# Computed mean nearest-neighbour distance, formation energy and density for crystals of space group P4/mmm

We calculated the mean nearest-neighbour distance, formation energy and density of 8 crystals of space group P4/mmm with SevenNet-l3i5 in SevenNet. The results are collected in the table. The mean atomic mass is not a calculated result but follows directly from the formula. Calculations of this kind cannot tell whether each of these crystals can be prepared, and some of them exist only on paper.

```
crystal    mean nearest-neighbour distance (Å)  mean atomic mass (u)  formation energy (eV/atom)  density (g/cm³)
CuRu2                                    2.464                 88.56                       0.936             9.04
V3W                                      2.634                 84.17                      -0.086             9.94
Ge2TeS                                   2.879                 76.23                      -0.062             5.28
K2TaNbO6                                 2.186                 44.80                      -2.552             5.63
SrCaZr2O6                                2.258                 40.61                      -3.124             4.62
BaCaTi2O6                                2.123                 36.91                      -3.083             4.93
MgZnO2                                   2.149                 30.42                      -2.002             5.08
MgGaHC                                   2.196                 26.76                       0.406             4.18
```

As a tendency, the mean nearest-neighbour distance is larger for the crystals with a higher mean atomic mass. CuRu2 and Ge2TeS run against this tendency. The mean atomic mass is 88.56 u for CuRu2 and 76.23 u for Ge2TeS, but the mean nearest-neighbour distance of CuRu2, 2.464 Å, is smaller than that of Ge2TeS, 2.879 Å. Among these crystals, the mean nearest-neighbour distance is largest for Ge2TeS, at 2.879 Å, and smallest for BaCaTi2O6, at 2.123 Å.